Below are 13 crystals that contain cadmium with their elastic constant C11 and shear modulus. The values come from PET-MAD-S 1.6 calculations run in UPET 0.3.1.

| crystal | C11 (GPa) | shear modulus (GPa) |
|---|---|---|
| SrCdSi (P-6m2) | 118.45 | 31.1 |
| CsCdF3 (cubic perovskite) | 106.58 | 26.7 |
| CdPb2S3 (P-3m1) | 89.99 | 26.1 |
| Cd3Pd (Cu3Au type) | 105.50 | 23.7 |
| Mg3Zn4CdSe8 (P3m1) | 82.28 | 21.3 |
| SrCaCd4Sb4 (P-3m1) | 78.19 | 21.0 |
| CdCu4S5 (R3m) | 105.00 | 18.8 |
| MgCdSe2 (P-4m2) | 75.43 | 17.1 |
| CdTe (P3_121) | 61.17 | 16.6 |
| Cd5Te2Se2S (R3m) | 68.77 | 15.3 |
| CdAu (CsCl type) | 103.07 | 13.3 |
| CdHg2Te2S (P3m1) | 62.43 | 12.1 |
| K4CdAs2 (R-3m) | 29.36 | 6.7 |

The shear modulus ranges from 6.7 GPa for K4CdAs2 to 31.1 GPa for SrCdSi. There is a broad trend in the table. A higher shear modulus tends to go with a higher elastic constant C11, though not in every case. SrCaCd4Sb4 and CdAu go against this. Although SrCaCd4Sb4 has the higher shear modulus of the two (21.0 GPa and 13.3 GPa), its elastic constant C11 of 78.19 GPa is lower than the 103.07 GPa of CdAu.